Values of maximum shift of a host atom and defect formation energy in a set of molybdenum vacancies

All entries in the table come from PBE+D3(BJ) calculations in GPAW 26.7.0 and give the maximum shift of a host atom and defect formation energy of 6 molybdenum vacancies.

| crystal | crystal structure | defect | max. shift of a host atom (Å) | defect formation energy (eV) |
|---|---|---|---|---|
| WMo3S8 | Pmm2 | Mo vacancy (site 1 of 3), cell of 23 atoms | 0.03 | 6.925 |
| MoS2 | P6_3/mmc | Mo vacancy, +2.4% biaxial strain in the (0001) plane, cell of 23 atoms | 0.05 | 6.825 |
| WMoTeSe3 | P3m1 | Mo vacancy (next to 3 Se and 3 Te), cell of 35 atoms | 0.18 | 4.003 |
| W2Mo2TeSe7 | P3m1 | Mo vacancy (next to 6 Se), cell of 35 atoms | 0.06 | 5.436 |
| ZrMo3S8 | Pmm2 | Mo vacancy (site 2 of 3), cell of 23 atoms | 0.11 | 5.233 |
| TiMoSe4 | P-6m2 | Mo vacancy, cell of 23 atoms | 0.03 | 5.261 |

Of all entries, the Mo vacancy in WMo3S8 has the highest defect formation energy, at 6.925 eV, and the Mo vacancy in WMoTeSe3 the lowest defect formation energy, at 4.003 eV. Across the table, a higher defect formation energy generally occurs with a smaller maximum shift of a host atom. Exceptions exist. One is the Mo vacancy in MoS2, whose defect formation energy of 6.825 eV is higher than the 5.261 eV of the Mo vacancy in TiMoSe4, while its maximum shift of a host atom of 0.05 Å is larger than the 0.03 Å of the Mo vacancy in TiMoSe4. The Mo vacancy in ZrMo3S8 and the Mo vacancy in TiMoSe4 have nearly the same defect formation energy, 5.233 eV and 5.261 eV, but their maximum shift of a host atom differs clearly, 0.11 Å against 0.03 Å. Only neutral defects are considered, and the pure elements serve as the reservoir for exchanged atoms.